Results for films with (110) faces: ionisation energy, electron affinity and band gap

The ionisation energy, electron affinity and band gap of 10 films with (110) faces follow, all computed in the unnamed code with r2SCAN.

```
crystal       crystal structure             film  ionisation energy (eV)  electron affinity (eV)  band gap (eV)
ZnCdO2(110)              P4/mmm            9.0 Å                   4.678                   4.382          0.296
MgVO3(110)                 Cmcm            9.3 Å                   4.484                   3.113          1.371
Mg2V2O7(110)               C2/m           10.1 Å                   7.832                   4.602          3.231
LaH3(110)                 Fm-3m           11.7 Å                   2.865                   1.643          1.222
InP(110)            zinc blende           10.4 Å                   5.403                   4.013          1.391
LiF(110)              rock salt           10.1 Å                   7.556                   0.608          6.948
CdSiBi2(110)              I-42d           11.5 Å                   4.418                   4.140          0.278
LiH(110)              rock salt           11.4 Å                   4.603                   0.909          3.694
ThBaTe4(110)               C2/m           11.4 Å                   5.079                   3.575          1.504
SiGe(110)           zinc blende  5.9 Å, H-capped                   4.836                   3.058          1.778
```

Of all entries, Mg2V2O7(110) has the highest ionisation energy, 7.832 eV, and LaH3(110) the lowest, 2.865 eV. Across the table, ionisation energies and band gaps mostly rise together. Not every pair follows the rule. The ionisation energy of InP(110) is higher than that of LiH(110), 5.403 eV against 4.603 eV, yet its band gap, 1.391 eV, is smaller than that of LiH(110), 3.694 eV. The band gap of ZnCdO2(110), 0.296 eV, differs clearly from that of LiH(110), 3.694 eV, although their ionisation energies are close (4.678 eV and 4.603 eV).